## Calculated mean nearest-neighbour distance and lattice parameter c of crystals of the NiAs type

Calculated mean nearest-neighbour distance and lattice parameter c are given for 9 crystals of the NiAs type. The calculations used r2SCAN+rVV10 and were run in the unnamed code.

| crystal | mean nearest-neighbour distance (Å) | c (Å) |
|---|---|---|
| InS | 2.82 | 7.0243 |
| NbN | 2.21 | 5.5694 |
| TiSe | 2.59 | 6.7405 |
| MoN | 2.17 | 5.6688 |
| TiGe | 2.61 | 6.3653 |
| LaI | 3.33 | 9.7201 |
| ZrC | 2.35 | 5.2970 |
| CoS | 2.30 | 5.2108 |
| TaC | 2.27 | 5.5083 |

At the upper end of the mean nearest-neighbour distance range is LaI with 3.33 Å. At the lower end is MoN with 2.17 Å. The lattice parameter c and the mean nearest-neighbour distance broadly rise together: a larger lattice parameter c usually comes with a larger mean nearest-neighbour distance. MoN and ZrC do not follow this tendency. MoN has the larger lattice parameter c (5.6688 Å against 5.2970 Å), but its mean nearest-neighbour distance (2.17 Å) is smaller than that of ZrC (2.35 Å).